### Crystals that contain platinum: minimum direct gaps

This table holds calculated minimum direct gaps for 13 crystals that contain platinum. The method is PBE0@PBE, and the program is GPAW 26.7.0. Structure relaxation was done separately, with PBEsol. The mean atomic mass is not a calculated result. It follows from the formula.

<table>
<tr><th>crystal</th><th>mean atomic mass (u)</th><th>minimum direct gap (eV)</th></tr>
<tr><td>HfPtSi (half-Heusler)</td><td>133.89</td><td>3.42</td></tr>
<tr><td>Ta2Pt3Se8 (Pbam)</td><td>121.45</td><td>1.93</td></tr>
<tr><td>ZrPtGe (half-Heusler)</td><td>119.64</td><td>3.10</td></tr>
<tr><td>PtS (P4_2/mmc)</td><td>113.57</td><td>2.42</td></tr>
<tr><td>Cs2PtBr6 (Fm-3m)</td><td>104.48</td><td>3.08</td></tr>
<tr><td>PtSnS4 (Imma)</td><td>73.67</td><td>2.53</td></tr>
<tr><td>Rb2PtCl4 (P4/mmm)</td><td>72.55</td><td>4.27</td></tr>
<tr><td>Rb4PdPtC4 (P-3m1)</td><td>69.14</td><td>3.04</td></tr>
<tr><td>PtPbF6 (R-3m)</td><td>64.53</td><td>5.01</td></tr>
<tr><td>K2PtCl6 (Fm-3m)</td><td>54.00</td><td>3.88</td></tr>
<tr><td>PtGeF6 (R-3m)</td><td>47.71</td><td>4.77</td></tr>
<tr><td>K2PtH4 (I4/mmm)</td><td>39.62</td><td>4.68</td></tr>
<tr><td>Na2PtH4 (I4/mmm)</td><td>35.01</td><td>3.99</td></tr>
</table>

The minimum direct gap ranges from 1.93 eV for Ta2Pt3Se8 up to 5.01 eV for PtPbF6. Crystals with a larger minimum direct gap mostly have a lower mean atomic mass.

HfPtSi and PtSnS4 go against this. HfPtSi has the larger minimum direct gap, 3.42 eV to 2.53 eV, while its mean atomic mass of 133.89 u is higher than the 73.67 u of PtSnS4. ZrPtGe (minimum direct gap 3.10 eV) and Rb4PdPtC4 (minimum direct gap 3.04 eV) are nearly level in minimum direct gap. In mean atomic mass they differ clearly, 119.64 u against 69.14 u.